A table of formation energy, band gap on the k-point mesh and net spin moment per atom for crystals of three elements

I calculated the formation energy, band gap on the k-point mesh and net spin moment per atom of 7 crystals of three elements with PBE+U. The program used was VASP 6.6.1. The results are collected in the table. Gaps under 0.1 eV are given as zero.

```json
[
  {"crystal": "SrGd2O4", "structure": "Pnma", "formation energy (eV/atom)": -3.631, "gap on the k-point mesh (eV)": 3.61, "net moment per atom (μB)": 0.0},
  {"crystal": "Gd4MgPt", "structure": "F-43m", "formation energy (eV/atom)": -0.462, "gap on the k-point mesh (eV)": 0.00, "net moment per atom (μB)": 5.1},
  {"crystal": "GdIr2P2", "structure": "P3_221", "formation energy (eV/atom)": -0.909, "gap on the k-point mesh (eV)": 0.00, "net moment per atom (μB)": 1.5},
  {"crystal": "EuCo12C6", "structure": "R-3m", "formation energy (eV/atom)": 0.094, "gap on the k-point mesh (eV)": 0.00, "net moment per atom (μB)": 0.1},
  {"crystal": "Ti3VO6", "structure": "Cmmm", "formation energy (eV/atom)": -2.997, "gap on the k-point mesh (eV)": 0.00, "net moment per atom (μB)": 0.0},
  {"crystal": "Ni5MoO8", "structure": "C2/m", "formation energy (eV/atom)": -1.421, "gap on the k-point mesh (eV)": 1.08, "net moment per atom (μB)": 0.1},
  {"crystal": "Gd2Ga5Cu3", "structure": "Ibam", "formation energy (eV/atom)": -0.465, "gap on the k-point mesh (eV)": 0.00, "net moment per atom (μB)": 0.0}
]
```

Most crystals with a larger band gap on the k-point mesh show a lower formation energy. This does not have to hold for every pair. Comparing Ni5MoO8 and Ti3VO6 shows an exception. The band gap on the k-point mesh is larger for Ni5MoO8 (1.08 eV) than for Ti3VO6 (0.00 eV). The formation energy, however, is higher for Ni5MoO8 (-1.421 eV/atom) than for Ti3VO6 (-2.997 eV/atom). The formation energy ranges from -3.631 eV/atom for SrGd2O4 to 0.094 eV/atom for EuCo12C6. The 3 crystals that contain oxygen have a mean formation energy of -2.683 eV/atom. The other crystals have a mean formation energy of -0.435 eV/atom.